## Point defects in crystals that contain yttrium: outward shift of the neighbours, maximum shift of a host atom and defect formation energy

Table below has 12 point defects in crystals that contain yttrium. Columns: outward shift of the neighbours, maximum shift of a host atom and defect formation energy. All values calculated with r2SCAN+rVV10 in the unnamed plane-wave code.

| crystal | crystal structure | defect | mean outward shift of neighbours (Å) | max. shift of a host atom (Å) | defect formation energy (eV) |
|---|---|---|---|---|---|
| YNbO4 | C2/c | Y vacancy, cell of 23 atoms | 0.17 | 0.370 | 16.050 |
| La3YO6 | P3m1 | La vacancy (site 1 of 3), cell of 39 atoms | 0.40 | 1.274 | 13.512 |
| Y2Mn2O7 | Fd-3m | Mn vacancy, cell of 43 atoms | 0.15 | 0.155 | 12.466 |
| Y3Sc4N7 | C2/m | Y vacancy (site 2 of 2), cell of 41 atoms | 0.16 | 0.172 | 9.230 |
| Y2CS | R-3m | Y vacancy, cell of 27 atoms | 0.13 | 0.224 | 7.698 |
| YTaO4 | P2/c | O vacancy (3-fold site), cell of 23 atoms | -0.14 | 0.201 | 7.013 |
| YScInN3 | P3m1 | In vacancy (site 2 of 2), cell of 35 atoms | 0.12 | 0.138 | 5.963 |
| YPtBi | half-Heusler | Pt-on-Y antisite, cell of 24 atoms | -0.09 | 0.087 | 5.024 |
| YIr2Si2 | I4/mmm | Y vacancy, cell of 24 atoms | 0.00 | 0.048 | 4.701 |
| Y2ScAlO6 | R3 | Sc-on-Y antisite (site 2 of 2), cell of 40 atoms | -0.09 | 0.163 | 0.559 |
| LaY3O6 | P3m1 | La-on-Y antisite (site 3 of 3), cell of 30 atoms | 0.07 | 0.107 | 0.474 |
| Y3Sc4InN8 | Pmmm | Y-on-Sc antisite, cell of 32 atoms | 0.07 | 0.083 | 0.208 |

Defect formation energy runs from 0.208 eV for the Y-on-Sc antisite in Y3Sc4InN8 up to 16.050 eV for the Y vacancy in YNbO4. Defect formation energy and maximum shift of a host atom tend to rise together here. There are exceptions. Compare the Mn vacancy in Y2Mn2O7 and the O vacancy in YTaO4. The Mn vacancy in Y2Mn2O7 has the higher defect formation energy, 12.466 eV against 7.013 eV. But its maximum shift of a host atom is smaller, 0.155 Å against 0.201 Å.